The net spin moment per atom and density of states near the Fermi level of 13 films with (0001) faces are given below. These values come from calculations with PBE in FLEUR. The crystal structures were relaxed beforehand with PBEsol.

| crystal | crystal structure | film | net moment per atom (μB) | DOS within 0.2 eV of the Fermi level (states/eV per atom) |
|---|---|---|---|---|
| FeCo2(0001) | P-3m1 | 12.1 Å | 1.91 | 1.270 |
| CoRu(0001) | – | 9 Å, Co at the surface | 0.79 | 1.321 |
| Co2Rh3(0001) | – | 11 Å, Co at the surface | 0.94 | 1.619 |
| Fe3Ni2(0001) | R-3m | 8.1 Å | 1.96 | 1.244 |
| Ni(0001) | hcp | 14.1 Å | 0.63 | 1.963 |
| FeCoIr(0001) | – | 12 Å, Ir at the surface | 1.24 | 1.302 |
| FeCoPd(0001) | – | 12 Å, Pd at the surface | 1.51 | 0.849 |
| CoPd(0001) | – | 8 Å, Pd at the surface | 0.93 | 0.997 |
| Co(0001) | hcp | 13.9 Å | 1.63 | 0.840 |
| NiPt2(0001) | – | 13 Å, Pt at the surface | 0.52 | 1.382 |
| Pr2O3(0001) | P-3m1 | 5.9 Å | 0.80 | 1.856 |
| GaCo3(0001) | P6_3/mmc | 8.1 Å | 1.06 | 1.201 |
| Mn3Fe3Sn2(0001) | – | 8 Å, Fe at the surface | 1.36 | 0.923 |

- The net spin moment per atom ranges from 0.52 μB for NiPt2(0001) to 1.96 μB for Fe3Ni2(0001). So Fe3Ni2(0001) has the largest value, and NiPt2(0001) has the smallest.
- Next we compare the net spin moment per atom with the density of states near the Fermi level. Crystals with a larger net spin moment per atom mostly have a lower density of states near the Fermi level.
- An exception to the trend: FeCo2(0001) has a larger net spin moment per atom than CoPd(0001) (1.91 μB against 0.93 μB), but a higher density of states near the Fermi level (1.270 states/eV per atom against 0.997 states/eV per atom).
- Some crystals here contain iron, namely 5 of them. Their net spin moment per atom averages 1.60 μB. The rest average 0.91 μB.
- Take CoRu(0001) (net spin moment per atom 0.79 μB) and Pr2O3(0001) (net spin moment per atom 0.80 μB). These values are close. The densities of states near the Fermi level, 1.321 states/eV per atom and 1.856 states/eV per atom, are not.